## Table of surface energy and mean nearest-neighbour distance for films with (010) faces

The table lists the surface energy and mean nearest-neighbour distance of 11 films with (010) faces, calculated with PBE in GPAW.

| crystal | crystal structure | film | surface energy (J/m²) | mean nearest-neighbour distance (Å) |
|---|---|---|---|---|
| Ga3Sn(010) | Cm | 10.5 Å | 0.284 | 2.60 |
| Nb2AsP(010) | Pc | 14.5 Å | 1.874 | 2.53 |
| NbAs2(010) | C2/m | 6.8 Å | 1.514 | 2.57 |
| KCO2(010) | Pbam | 16.6 Å | 1.379 | 1.65 |
| Cu2PdPt(010) | C2/m | 5.5 Å | 1.701 | 2.58 |
| Na2S(010) | Pnma | 4.3 Å | 0.299 | 2.64 |
| Pt2SiGe(010) | P2_1/m | 5.5 Å | 1.226 | 2.43 |
| Ta2WMo3(010) | Amm2 | 4.6 Å | 2.695 | 2.61 |
| KLaAl8(010) | C2/m | 4.4 Å | 0.832 | 2.80 |
| AlGaInAs3(010) | Imm2 | 4.2 Å | 0.452 | 2.47 |
| TaNbAsP(010) | Pc | 9.6 Å | 1.929 | 2.52 |

Sorting by mean nearest-neighbour distance gives no clear ordering of the surface energy. Cu2PdPt(010) and Ta2WMo3(010) have nearly the same mean nearest-neighbour distance (2.58 Å and 2.61 Å) but clearly different surface energies (1.701 J/m² and 2.695 J/m²). KLaAl8(010) has the largest mean nearest-neighbour distance in the table, 2.80 Å, and KCO2(010) the smallest, 1.65 Å.